## Calculated elastic constant C13 and elastic constant C44 for crystals that contain aluminium

For 9 crystals that contain aluminium I have put together the elastic constant C13 and elastic constant C44 below. None of these numbers are measured. They come from MACE-MPA-0+D3(BJ) calculations run in MACE 0.3.16.

| crystal | structure | C13 (GPa) | C44 (GPa) |
|---|---|---|---|
| ScAl5N6 | R32 | 131.8 | 196.5 |
| Lu2ScAlO6 | P-6m2 | 126.0 | 108.1 |
| LaAl2GaO6 | R3 | 102.1 | 67.4 |
| YAlGa2O6 | R3 | 94.4 | 72.4 |
| Al3AsP2 | I-4m2 | 83.6 | 59.0 |
| AlGaPN | P3m1 | 57.7 | 36.3 |
| Al5SbAs2P2 | R3m | 56.5 | 31.2 |
| Al5SbAs4 | R3m | 53.7 | 28.8 |
| GaAlP2 | P3m1 | 48.8 | 35.1 |

The elastic constant C13 ranges from 48.8 GPa for GaAlP2 up to 131.8 GPa for ScAl5N6. There is a tendency for a higher elastic constant C44 to go with a higher elastic constant C13. It is a tendency, not a strict rule. An example that does not fit is YAlGa2O6, whose elastic constant C44 of 72.4 GPa is higher than the 67.4 GPa of LaAl2GaO6, while its elastic constant C13, at 94.4 GPa, is lower than the 102.1 GPa of LaAl2GaO6. Averaged over the 4 crystals that contain phosphorus, the elastic constant C13 is 61.6 GPa. For the remaining crystals the mean is 101.6 GPa.